# The volume per atom, elastic constant C44, Young's modulus and density of crystals that contain platinum

Calculated with PET-OMat-S in UPET, the volume per atom, elastic constant C44, Young's modulus and density of 11 crystals that contain platinum are set out below.

| crystal | structure | volume per atom (Å³) | C44 (GPa) | Young's modulus (GPa) | density (g/cm³) |
|---|---|---|---|---|---|
| K4PdPtC4 | P-3m1 | 24.63 | 5.47 | 42.91 | 3.41 |
| Li2InPt | F-43m | 16.23 | 39.16 | 55.28 | 8.28 |
| ZnPtF6 | R-3 | 13.23 | 36.22 | 56.59 | 5.87 |
| Zn3PtTeSe3 | P4/mmm | 20.12 | 24.61 | 84.09 | 7.80 |
| NiPtRuSi6 | P3m1 | 14.97 | 32.99 | 90.45 | 6.45 |
| NiPd2PtGe2 | P-6m2 | 14.75 | 34.68 | 91.93 | 11.48 |
| Ni3Pt3Pb2 | P-4m2 | 15.84 | 47.25 | 124.48 | 15.40 |
| Co2NiCu4Pt | P4mm | 12.03 | 101.61 | 184.33 | 10.80 |
| LiPt7 | Fm-3m | 15.11 | 88.98 | 188.64 | 18.86 |
| NiPt3 | Cu3Au type | 14.52 | 93.00 | 201.52 | 18.41 |
| Ni6PdPt | P4/mmm | 12.06 | 113.39 | 221.78 | 11.25 |

The highest Young's modulus in the table belongs to Ni6PdPt, at 221.78 GPa, and the lowest to K4PdPtC4, at 42.91 GPa. On the whole, a higher Young's modulus goes with a higher elastic constant C44. One departure from the tendency involves NiPtRuSi6 and Li2InPt. Although NiPtRuSi6 has the higher Young's modulus of the two, at 90.45 GPa against 55.28 GPa, its elastic constant C44 of 32.99 GPa is lower than the 39.16 GPa of Li2InPt.